Crystals that contain gallium: band gaps

We report the band gaps of 8 crystals that contain gallium. The values were obtained from mBJ calculations in VASP. Structural relaxation was carried out earlier with a separate method, r2SCAN. The calculations do not provide the mean atomic mass. It is obtained from the formula of each crystal.

| crystal | structure | mean atomic mass (u) | band gap (eV) |
|---|---|---|---|
| YAlGa2N4 | I-4 | 38.9 | 3.259 |
| Al3GaIn2Sb2As4 | Cm | 77.0 | 1.276 |
| Ga6As5N | P31m | 67.2 | 0.640 |
| Sc2AlGaO6 | Cm | 28.3 | 4.406 |
| AlGa4InN6 | P3 | 42.1 | 2.901 |
| Ga2InAs3 | Imm2 | 79.8 | 1.041 |
| Sc2AlGaS6 | Cm | 37.9 | 1.423 |
| Sc2AlGaSe6 | Cm | 66.0 | 0.854 |

Across the table, the band gap spans from 0.640 eV for Ga6As5N up to 4.406 eV for Sc2AlGaO6. The band gap mostly decreases as the mean atomic mass increases, so a higher mean atomic mass usually means a smaller band gap.

The tendency does not hold for Al3GaIn2Sb2As4 and Sc2AlGaSe6. Although Al3GaIn2Sb2As4 has a higher mean atomic mass, 77.0 u compared with 66.0 u, its band gap of 1.276 eV is larger than the 0.854 eV of Sc2AlGaSe6. A further exception is found for Ga2InAs3 relative to Ga6As5N. Its mean atomic mass of 79.8 u is higher than the value of 67.2 u for Ga6As5N. Its band gap, however, is larger, at 1.041 eV compared with 0.640 eV. The mean band gap is 0.986 eV among the 3 crystals that contain arsenic and 2.569 eV among the others. Moving one element down its group gives the series Sc2AlGaO6 4.406 eV, Sc2AlGaS6 1.423 eV, Sc2AlGaSe6 0.854 eV, and the band gap drops at every step.